# Table of work function and maximum atomic spin moment for films that contain cobalt

Calculated work function and maximum atomic spin moment are given here for 6 films that contain cobalt. The method is rVV10, and the program is VASP 6.6.1. These calculations start from structures relaxed with PBE.

| crystal | crystal structure | film | work function (eV) | max. spin moment of an atom (μB) |
|---|---|---|---|---|
| AlFeCo2(110) | P4/mmm | 8.1 Å | 4.95 | 2.81 |
| CoCu2(0001) | – | 13 Å, Cu at the surface | 5.13 | 1.59 |
| CoPt(110) | P4/mmm | 5.7 Å | 5.33 | 2.05 |
| CoCuAu(0001) | – | 13 Å, Au at the surface | 5.30 | 1.67 |
| Fe6CoPd(010) | – | 8 Å, Pd at the surface | 5.12 | 2.72 |
| Fe3Co(010) | – | 8 Å, Co at the surface | 5.07 | 2.70 |

The maximum atomic spin moment is largest for AlFeCo2(110) (2.81 μB). It is smallest for CoCu2(0001) (1.59 μB). The work function and the maximum atomic spin moment tend to move in opposite directions in this table. The tendency fails for CoPt(110) and CoCu2(0001). The work function is 5.33 eV for CoPt(110) and 5.13 eV for CoCu2(0001). The maximum atomic spin moment is 2.05 μB for CoPt(110) and 1.59 μB for CoCu2(0001), so that of CoPt(110) is larger. The 3 crystals that contain iron have a mean maximum atomic spin moment of 2.74 μB. For the others the mean is 1.77 μB.